## Minimum direct gaps of crystals that contain tellurium

Below, the table shows the minimum direct gaps of 10 crystals that contain tellurium, as we calculate them with optB88-vdW in VASP. Before these calculations, we relax the crystal structures with r2SCAN. The formula of each crystal fixes its mean atomic mass, so this column is not a result of the calculations.

| crystal | structure | minimum direct gap (eV) | mean atomic mass (u) |
|---|---|---|---|
| MoTe3O12 | P4/mmm | 0.17 | 41.9 |
| Zn5TeSeS3 | R3m | 0.20 | 63.0 |
| Zn2GaAgTe4 | I-42m | 0.62 | 102.3 |
| GePb4Te5 | R-3m | 0.69 | 153.9 |
| ZnCdTe2 | Pmc2_1 | 0.74 | 108.2 |
| AlAgSnTe4 | I-4 | 0.79 | 109.1 |
| Mg2Cd3Te5 | R3m | 0.98 | 102.4 |
| MgCdTe2 | Pmc2_1 | 1.42 | 98.0 |
| CdPbTe2 | Pmc2_1 | 1.51 | 143.7 |
| K2TeOF4 | Cmcm | 4.90 | 37.2 |

In this table, the mean atomic mass and the minimum direct gap show no clear relation.